Tabulated basal-plane thermal expansion coefficient at 300 K and mean nearest-neighbour distance for crystals of space group R-3m

Here we turn to 15 crystals of space group R-3m. Their basal-plane thermal expansion coefficient at 300 K and mean nearest-neighbour distance, as listed in the table, come from calculations with PBEsol performed in Quantum ESPRESSO 7.5. Strictly speaking, the mean atomic mass is not an outcome of the calculations but a consequence of the composition given by the formula.

| crystal | mean atomic mass (u) | basal-plane thermal expansion coefficient at 300 K (×10⁻⁶/K) | mean nearest-neighbour distance (Å) |
|---|---|---|---|
| CaSi2 | 32.08 | 7.1 | 2.622 |
| BaHgO2 | 92.48 | 8.0 | 2.140 |
| ScInN2 | 46.95 | 9.4 | 2.260 |
| InAlN2 | 42.45 | 9.7 | 2.139 |
| RbLaO2 | 64.09 | 9.9 | 2.578 |
| KScO2 | 29.01 | 11.2 | 2.276 |
| KTlO2 | 68.87 | 12.0 | 2.416 |
| NaYS2 | 44.00 | 12.4 | 2.766 |
| NaTlO2 | 64.84 | 13.1 | 2.344 |
| GaInN2 | 53.14 | 13.6 | 2.187 |
| RbScSe2 | 72.09 | 14.7 | 2.875 |
| LiYSe2 | 63.45 | 16.8 | 2.802 |
| Ca2AsI | 70.49 | 17.0 | 3.000 |
| LiYTe2 | 87.76 | 18.4 | 3.000 |
| SnPbTe2 | 145.28 | 19.4 | 3.162 |

Within this set, SnPbTe2 shows the largest basal-plane thermal expansion coefficient at 300 K and CaSi2 the smallest. Broadly speaking, mean nearest-neighbour distance and basal-plane thermal expansion coefficient at 300 K move together: the crystals whose mean nearest-neighbour distance is larger mostly show a larger basal-plane thermal expansion coefficient at 300 K. The tendency is not without exceptions. Thus CaSi2 has a larger mean nearest-neighbour distance than GaInN2 (2.622 Å against 2.187 Å), yet its basal-plane thermal expansion coefficient at 300 K is smaller: 7.1 ×10⁻⁶/K compared with 13.6 ×10⁻⁶/K. A mean basal-plane thermal expansion coefficient at 300 K of 15.9 ×10⁻⁶/K holds for the 3 crystals that contain yttrium, and one of 12.1 ×10⁻⁶/K for all other entries.